Calculations with r2SCAN in VASP 6.6.1 supplied the maximum atomic spin moment and density of states near the Fermi level shown for the 12 crystals that contain magnesium in this table. Structural relaxation was done separately, with PBEsol, prior to the calculations reported here.

| crystal | max. spin moment of an atom (μB) | DOS within 0.2 eV of the Fermi level (states/eV per atom) |
|---|---|---|
| Mg3CuS4 (P-6m2) | 0.426 | 0.139 |
| MgFePb2O4 (Pmmm) | 3.185 | 0.171 |
| Mg4ReN4 (P-43m) | 1.973 | 0.216 |
| Mg2CdCuO4 (Pm) | 0.646 | 0.246 |
| Sr2MgOsO6 (Fm-3m) | 1.413 | 0.305 |
| MgCoO2 (P4/mmm) | 1.433 | 0.368 |
| MgMnSb2 (P4/nmm) | 3.705 | 0.383 |
| MgFeO2 (R-3m) | 3.633 | 0.413 |
| MgCuO2 (Pmn2_1) | 0.632 | 0.428 |
| MgMnGe (P4/nmm) | 2.770 | 0.504 |
| Mg2Fe3Co3C2 (P4mm) | 2.328 | 0.689 |
| CeLuMgGe2 (Cmmm) | 0.753 | 0.814 |

No consistent pattern links the density of states near the Fermi level to the maximum atomic spin moment among these crystals. No crystal here exceeds MgMnSb2 in maximum atomic spin moment, and none falls below Mg3CuS4, whose value of 0.426 μB compares with 3.705 μB for MgMnSb2. The 3 crystals that contain copper have a mean maximum atomic spin moment of 0.568 μB, while the remaining ones average 2.355 μB.